All mean nearest-neighbour distance, effective electron mass and band gap values in the following table come from r2SCAN+D3(BJ) calculations in VASP 6.6.1. The table covers 17 crystals of two elements.

| crystal | mean nearest-neighbour distance (Å) | electron mass (mₑ) | band gap (eV) |
|---|---|---|---|
| H2S (P4_2nm) | 1.3507 | 0.7 | 5.11 |
| SeO2 (Aea2) | 1.6329 | 1.3 | 1.58 |
| RuO4 (P-43n) | 1.6884 | 2.3 | 2.59 |
| TeO2 (P4_12_12) | 1.8875 | 1.0 | 3.44 |
| SBr (Aea2) | 2.1002 | 3.3 | 2.17 |
| P2S3 (P2_1/c) | 2.1174 | 1.1 | 2.48 |
| SnO (Pmn2_1) | 2.1210 | 0.4 | 1.67 |
| GeSe2 (Ibam) | 2.3699 | 0.5 | 1.19 |
| SnBr4 (P2_1/c) | 2.4547 | 0.7 | 2.98 |
| NbBr5 (I4/m) | 2.5008 | 1.0 | 1.28 |
| BaO (P4/nmm) | 2.5788 | 0.8 | 3.99 |
| AlTe (C2/m) | 2.6029 | 0.4 | 1.78 |
| Na2S (rutile) | 2.6633 | 0.3 | 2.47 |
| SeI2 (rutile) | 2.8029 | 0.5 | 1.05 |
| InTe (P-6m2) | 2.8142 | 0.1 | 0.74 |
| CsH (rock salt) | 3.1668 | 0.5 | 2.64 |
| CsBr (CsCl type) | 3.7122 | 0.3 | 5.28 |

The largest mean nearest-neighbour distance in the table belongs to CsBr (3.7122 Å), the smallest to H2S (1.3507 Å). Crystals with a larger effective electron mass mostly have a smaller mean nearest-neighbour distance.

Among the exceptions I count P2S3 and H2S. Here the crystal with the larger effective electron mass, P2S3 (1.1 mₑ against 0.7 mₑ), has the larger mean nearest-neighbour distance (2.1174 Å against 1.3507 Å). Another pair that breaks the pattern is BaO and SnO. Of the two, BaO has the larger effective electron mass (0.8 mₑ against 0.4 mₑ), but its mean nearest-neighbour distance of 2.5788 Å is larger than the 2.1210 Å found for SnO.